Calculated with PBE in CP2K 2026.2, the formation energy, elastic constant C33 and elastic constant C13 of 7 crystals of three elements are collected in the table below.

```
crystal           formation energy (eV/atom)  C33 (GPa)  C13 (GPa)
SiGePb2 (R3m)                         0.3394         77      18.26
CdSiAs2 (I-42d)                      −0.1314         78      46.14
Li6BiSb (R-3m)                       −0.5999         91       0.32
In3AsN2 (I-4m2)                       0.1344        100      73.46
LaPt2Sn (P4/mmm)                     −0.6602        137      81.42
AlAuO2 (R-3m)                        −1.8676        450      87.84
Sc2AlN3 (P-3m1)                      −1.6946        467      83.59
```

As a rule, a higher formation energy goes with a lower elastic constant C33 in this table, though not in every case. Compared with CdSiAs2, In3AsN2 has the higher formation energy (0.1344 eV/atom against −0.1314 eV/atom), yet its elastic constant C33, at 100 GPa against 78 GPa, is higher.